Computed surface energy and work function for films that contain nickel

In the following table, 14 films that contain nickel are compared by their surface energy and work function, as calculated with r2SCAN in VASP.

```
crystal	crystal structure	film	surface energy (J/m²)	work function (eV)
Ni3Se4(001)	C2/m	15.8 Å	0.9	5.40
NiAs2(100)	Pnnm	9.5 Å	1.3	4.86
Al3Ni2(11-20)	P-3m1	8.0 Å	1.9	4.80
FeNi(001)	Pmma	8.6 Å	2.1	4.57
ZnNi(110)	P4/mmm	9.4 Å	1.9	4.49
Ni2Cu5(100)	C2/m	4.1 Å	2.0	4.48
NiRuSiGe(100)	P2_1	4.7 Å	1.6	4.40
TiGaNi(10-10)	P-62m	17.4 Å	2.4	4.24
CoNiSi2(010)	Pmc2_1	11.5 Å	3.2	4.15
YNi2B2C(100)	I4/mmm	5.3 Å	2.4	4.04
Mg4Ni3(001)	C2/m	16.0 Å	1.2	3.82
LaNi2P2(100)	I4/mmm	5.9 Å	1.4	3.82
ZrAlNi(10-10)	P-62m	11.8 Å	2.3	3.69
Y2Ni2Ge(100)	Immm	8.2 Å	1.4	3.46
```

The largest work function belongs to Ni3Se4(001) (5.40 eV), the smallest to Y2Ni2Ge(100) (3.46 eV). Knowing the work function of a crystal in this table gives little indication of its surface energy.